### Results for crystals that contain yttrium: band gaps

Below are 9 crystals that contain yttrium with their band gaps. The values come from calculations with WC, run in Elk. The structures were relaxed with PBE before these calculations. The mean atomic mass needs no calculation. The formula alone fixes it.

| crystal | structure | mean atomic mass (u) | band gap (eV) |
|---|---|---|---|
| YCl3 | P6_3/m | 48.81 | 3.867 |
| YScGaN3 | P3m1 | 40.93 | 0.793 |
| YGe2Pb2 | P-3m1 | 129.71 | 0.000 |
| YGaN2 | R-3m | 46.66 | 1.523 |
| Y2Cl3 | C2/m | 56.83 | 0.671 |
| YCd2Ge2 | P-3m1 | 91.80 | 0.000 |
| YIn2N3 | Immm | 60.09 | 0.274 |
| YAlO3 | R-3c | 32.78 | 5.010 |
| YCo3B2 | P6/mmm | 47.89 | 0.000 |

Crystals with a larger band gap mostly have a lower mean atomic mass. YCl3 and YScGaN3 go against this. The band gap of YCl3 is larger, 3.867 eV against 0.793 eV. Yet its mean atomic mass is higher, 48.81 u against 40.93 u.